This table covers 11 crystals that contain lithium. Listed are minimum direct gaps, calculated at the WC level with ABINIT 10.8.3. Geometries come from an earlier relaxation with PBEsol. The mean atomic mass needs no calculation. It is fixed by the formula.

| crystal | structure | minimum direct gap (eV) | mean atomic mass (u) |
|---|---|---|---|
| LiF | rock salt | 9.114 | 13.0 |
| Li6MgCl8 | Fm-3m | 6.053 | 23.3 |
| RbLiMgF4 | P4/mmm | 5.688 | 27.5 |
| Li4TiO4 | Cmcm | 4.679 | 15.5 |
| Li6MgI8 | Fm-3m | 3.435 | 72.1 |
| LiInW2O8 | P2 | 3.128 | 51.5 |
| Li8PbO6 | R-3 | 2.648 | 23.9 |
| Li2WSnO6 | P4/m | 2.493 | 41.2 |
| NaLi2Sb | Heusler | 1.728 | 39.7 |
| LiPbBr3 | cubic perovskite | 1.382 | 90.8 |
| BaLiAs | P-6m2 | 0.489 | 73.1 |

Values of minimum direct gap range from 0.489 eV for BaLiAs to 9.114 eV for LiF. The table shows a tendency for mean atomic mass to be lower where minimum direct gap is larger. An exception: Li6MgI8 has a minimum direct gap of 3.435 eV against 1.728 eV for NaLi2Sb, so the larger value, but a mean atomic mass of 72.1 u against 39.7 u, which is higher.